## Results for films with (10-10) faces: band gap, ionisation energy, mean nearest-neighbour distance and electron affinity

This table holds calculated band gap, ionisation energy, mean nearest-neighbour distance and electron affinity for 8 films with (10-10) faces. The calculations were done in CP2K 2026.2 at the PBE+D3(BJ) level.

| crystal | crystal structure | film | band gap (eV) | ionisation energy (eV) | mean nearest-neighbour distance (Å) | electron affinity (eV) |
|---|---|---|---|---|---|---|
| LiCl(10-10) | wurtzite | 10.2 Å | 5.846 | 7.66 | 2.295 | 1.8 |
| AlAs(10-10) | – | 14 Å, As at the surface | 1.514 | 5.41 | 2.434 | 3.9 |
| Al2GaB3P3N3(10-10) | P31m | 4.8 Å | 1.575 | 5.59 | 1.690 | 4.0 |
| ZnO(10-10) | wurtzite | 8.4 Å | 1.067 | 5.91 | 1.925 | 4.8 |
| CdS(10-10) | wurtzite | 7.1 Å | 1.651 | 5.92 | 2.487 | 4.3 |
| AlGa2In3As3P3(10-10) | P31m | 6.2 Å | 0.937 | 5.25 | 2.447 | 4.3 |
| Al4As3P(10-10) | – | 14 Å, P at the surface | 1.640 | 5.69 | 2.398 | 4.1 |
| Al4As3N(10-10) | – | 14 Å, N at the surface | 0.969 | 4.88 | 2.254 | 3.9 |

The band gap ranges from 0.937 eV for AlGa2In3As3P3(10-10) to 5.846 eV for LiCl(10-10). There is a tendency for the band gap to be larger when the ionisation energy is higher. Compare ZnO(10-10) with Al2GaB3P3N3(10-10). The ionisation energy of ZnO(10-10) is higher (5.91 eV against 5.59 eV), while its band gap is smaller (1.067 eV against 1.575 eV), contrary to the tendency.